**Calculated band gap on the k-point mesh, formation energy and net spin moment per atom of crystals that contain iron**

The table lists band gap on the k-point mesh, formation energy and net spin moment per atom for 6 crystals that contain iron, calculated with PBE+U in VASP 6.6.1. Gaps under 0.1 eV are given as zero.

| crystal | structure | gap on the k-point mesh (eV) | formation energy (eV/atom) | net moment per atom (μB) |
|---|---|---|---|---|
| Mg3FeIrO6 | R-3c | 1.60 | -1.95 | 0.5 |
| Sr2LuFeO5 | Ima2 | 2.56 | -3.03 | 0.0 |
| LiFe2Ni3O8 | R3m | 0.00 | -1.38 | 0.2 |
| Zn3FeGe2O8 | P2_1/c | 1.29 | -1.87 | 0.3 |
| Cs3Fe2NiF9 | C2 | 3.90 | -2.74 | 0.1 |
| GaFeAg2F7 | Imma | 1.03 | -2.24 | 0.0 |

Broadly, a crystal with a higher formation energy also has a larger net spin moment per atom. An exception: LiFe2Ni3O8 has the higher formation energy (-1.38 eV/atom against -1.95 eV/atom for Mg3FeIrO6) but a smaller net spin moment per atom (0.2 μB against 0.5 μB).